### Computed values: mean nearest-neighbour distance and density of states near the Fermi level of crystals of space group P4/mmm

The table covers 11 crystals of space group P4/mmm. Its columns give the mean nearest-neighbour distance and density of states near the Fermi level, computed with revTPSS in VASP.

| crystal | mean nearest-neighbour distance (Å) | DOS within 0.2 eV of the Fermi level (states/eV per atom) |
|---|---|---|
| TaWN2 | 2.19 | 0.5 |
| HfTiC2 | 2.24 | 0.1 |
| AlCu2Rh | 2.52 | 0.2 |
| Al5W3 | 2.69 | 0.6 |
| TiNbAl6 | 2.70 | 0.3 |
| Ti3Al5 | 2.75 | 0.6 |
| PdPt | 2.75 | 1.8 |
| TiNbAl5W | 2.76 | 0.5 |
| Ta3Al5 | 2.79 | 0.4 |
| ZrAl | 2.97 | 0.7 |
| LaYSb2 | 3.17 | 0.1 |

Of all the crystals here, LaYSb2 has the largest mean nearest-neighbour distance: 3.17 Å. At the other end sits TaWN2, with 2.19 Å. The mean nearest-neighbour distance says little about the density of states near the Fermi level here. The two do not follow each other in any clear way. With 2.75 Å and 2.76 Å, PdPt and TiNbAl5W are nearly level in mean nearest-neighbour distance. In density of states near the Fermi level they differ clearly: 1.8 states/eV per atom against 0.5 states/eV per atom.